### Computed electron affinity, ionisation energy and band gap for a set of films that contain lead

The table below lists the electron affinity, ionisation energy and band gap of 6 films that contain lead. All values were calculated with HSE06 in VASP. Before these calculations, the structures had been relaxed with a different method, PBE.

```
crystal	crystal structure	film	electron affinity (eV)	ionisation energy (eV)	band gap (eV)
SnPb2Te2Se(10-10)	P-3m1	7.8 Å	4.0	5.082	1.114
Pb6SeS5(100)	C2/m	19.2 Å	3.9	4.722	0.847
MgSnPb4S6(110)	P2/m	10.8 Å	3.8	4.984	1.177
Sn4PbTe5(110)	I4/mmm	12.9 Å	3.4	4.383	0.964
PbS(110)	rock salt	8.5 Å	3.1	5.140	2.087
PbSe(110)	rock salt	4.4 Å	3.0	5.256	2.208
```

The highest ionisation energy in the table belongs to PbSe(110) (5.256 eV), and the lowest to Sn4PbTe5(110) (4.383 eV). The band gap mostly follows the ionisation energy, so that a higher ionisation energy tends to come with a larger band gap. One exception is SnPb2Te2Se(10-10) compared with MgSnPb4S6(110): its ionisation energy is higher, 5.082 eV against 4.984 eV, but its band gap of 1.114 eV is smaller than the 1.177 eV of MgSnPb4S6(110).